### Calculated minimum direct gap and effective electron mass for crystals that contain caesium

For 7 crystals that contain caesium we have calculated the minimum direct gap and effective electron mass with LAK, using VASP 6.6.1, and the results are collected in the following table. The crystal structures used here had been relaxed beforehand with r2SCAN. We should add that the mean atomic mass does not come from the calculations, since it is fixed by the chemical formula alone.

```
crystal             minimum direct gap (eV)  mean atomic mass (u)  electron mass (mₑ)
CsPbI3 (P4/mbm)                         2.0                144.16               0.213
Cs2AgSbBr6 (Fm-3m)                      2.4                 97.49               0.290
Cs2RbAsBr6 (Fm-3m)                      3.2                 90.56               0.511
CsRb2ScF6 (I4/m)                        6.8                 46.28               0.511
CsScTl2F6 (I4/m)                        4.5                 70.06               0.532
CsScSe2 (R-3m)                          2.5                 83.95               0.550
CsLaSe2 (R-3m)                          2.9                107.44               0.556
```

Of the crystals in the table, CsRb2ScF6 has the largest minimum direct gap, 6.8 eV, and CsPbI3 the smallest, 2.0 eV. The table suggests that the mean atomic mass generally runs against the minimum direct gap: crystals whose minimum direct gap is larger mostly have a mean atomic mass that is lower. The tendency does not hold for Cs2RbAsBr6 and CsScSe2. With a larger minimum direct gap (3.2 eV against 2.5 eV), Cs2RbAsBr6 still has a higher mean atomic mass (90.56 u against 83.95 u). For the 3 crystals that contain scandium, the mean minimum direct gap is 4.6 eV, and for all the others it is 2.6 eV.